Films with (110) faces, calculated work function and mean nearest-neighbour distance

Listed here are 18 films with (110) faces and their work function and mean nearest-neighbour distance, each value calculated by VASP 6.6.1 with r2SCAN.

\begin{tabular}{lrrrr}
\hline
crystal & crystal structure & film & work function (eV) & mean nearest-neighbour distance (Å) \\
\hline
Ac(110) & fcc & 11.7 Å & 2.73 & 3.8979 \\
Th(110) & fcc & 7.0 Å & 3.16 & 3.4640 \\
MgGaIn2(110) & I-4m2 & 8.8 Å & 4.11 & 3.0543 \\
CdAg(110) & CsCl type & 9.4 Å & 4.34 & 2.9117 \\
ScInAu2(110) & Heusler & 7.1 Å & 4.20 & 2.8873 \\
NbMo(110) & CsCl type & 13.6 Å & 4.54 & 2.7443 \\
LiPd2Ge(110) & Heusler & 4.2 Å & 4.02 & 2.5997 \\
TaAs(110) & I4\_1md & 3.6 Å & 4.34 & 2.5552 \\
V2In(110) & I4/mmm & 11.2 Å & 4.53 & 2.5259 \\
WSi2(110) & I4/mmm & 9.1 Å & 4.32 & 2.5166 \\
NiRu(110) & P4/mmm & 7.2 Å & 4.96 & 2.4853 \\
NiCu2Ag(110) & P4mm & 3.8 Å & 4.74 & 2.4243 \\
TiAlCoCu(110) & Pmm2 & 8.7 Å & 4.45 & 2.4026 \\
ZrTiNbN3(110) & I4mm & 8.8 Å & 2.59 & 2.1222 \\
BAs(110) & zinc blende & 5.1 Å & 5.70 & 2.0434 \\
GaN(110) & rock salt & 7.5 Å & 4.79 & 2.0344 \\
RhO2(110) & rutile & 12.7 Å & 6.68 & 1.9393 \\
CrB(110) & I4\_1/amd & 6.1 Å & 5.06 & 1.9046 \\
\hline
\end{tabular}

Mean nearest-neighbour distance is largest for Ac(110) (3.8979 Å) and smallest for CrB(110) (1.9046 Å). A larger mean nearest-neighbour distance generally goes with a smaller work function here, though not in every case. Compare NbMo(110) and ZrTiNbN3(110). NbMo(110) has a larger mean nearest-neighbour distance (2.7443 Å vs 2.1222 Å), but its work function is larger: 4.54 eV vs 2.59 eV.